# Calculated density, volume per atom and shear modulus of crystals of two elements

The table lists density, volume per atom and shear modulus for 9 crystals of two elements. All values were calculated with revPBE in VASP.

```
crystal              density (g/cm³)  volume per atom (Å³)  shear modulus (GPa)
HfZn2 (cubic Laves)            10.12                  16.9                   56
CoSi2 (fluorite)                4.92                  13.0                   64
TaZn2 (cubic Laves)            11.32                  15.2                   90
ZrN (rock salt)                 7.12                  12.3                  147
ScN (rock salt)                 4.18                  11.7                  150
ZrC (rock salt)                 6.49                  13.2                  158
TiC (rock salt)                 4.81                  10.3                  173
TiN (rock salt)                 5.27                   9.7                  182
VC (rock salt)                  5.73                   9.1                  208
```

VC and HfZn2 mark the two ends of the range in shear modulus, with 208 GPa and 56 GPa. On the whole, volume per atom runs against shear modulus: where the shear modulus is higher, the volume per atom tends to be smaller. Compare ZrC with ZrN. ZrC has the higher shear modulus, 158 GPa against 147 GPa, and still its volume per atom of 13.2 Å³ is larger than the 12.3 Å³ of ZrN. The mean shear modulus is 170 GPa among the 6 crystals that have the rock-salt structure and 70 GPa among the others.